Crystals of space group Cmmm that contain silicon: minimum optical phonon frequency, bulk modulus, mean nearest-neighbour distance and formation energy

This table gives 10 crystals of space group Cmmm that contain silicon with their minimum optical phonon frequency, bulk modulus, mean nearest-neighbour distance and formation energy, calculated in UPET with PET-OMat-S.

| crystal | min. optical phonon at Γ (cm⁻¹) | bulk modulus (GPa) | mean nearest-neighbour distance (Å) | formation energy (eV/atom) |
|---|---|---|---|---|
| RuSiS4 | 111.38 | 104 | 2.311 | -0.24 |
| VW2MoSi8 | 106.30 | 200 | 2.595 | -0.40 |
| HfVCo4Si4 | 87.31 | 183 | 2.342 | -0.55 |
| CdCo6Hg2Si3 | 77.52 | 154 | 2.462 | -0.14 |
| FeNi3Si8 | 72.15 | 147 | 2.313 | -0.38 |
| Ir3RuSi8 | 66.41 | 183 | 2.464 | -0.46 |
| HfTaCo4Si4 | 53.38 | 194 | 2.348 | -0.63 |
| TiVSi2 | 24.34 | 145 | 2.529 | -0.40 |
| TiNi2RuSi8 | -46.85 | 141 | 2.380 | -0.30 |
| TiCoNi2Si8 | -127.09 | 132 | 2.367 | -0.25 |

- A higher formation energy generally goes with a lower bulk modulus here, though not in every case.
- One exception: the formation energy of CdCo6Hg2Si3 is higher than that of TiNi2RuSi8, -0.14 eV/atom against -0.30 eV/atom, yet its bulk modulus, 154 GPa, is higher than 141 GPa.
- VW2MoSi8 is another exception: its formation energy is higher than that of HfVCo4Si4 (-0.40 eV/atom against -0.55 eV/atom), yet its bulk modulus is higher (200 GPa against 183 GPa).
- Formation energy is highest for CdCo6Hg2Si3 (-0.14 eV/atom) and lowest for HfTaCo4Si4 (-0.63 eV/atom).

Imaginary frequencies are written as negative values here. Any such value means the structure is not stable in this form. These calculations do not show whether all of these crystals can be made. Some exist only on paper.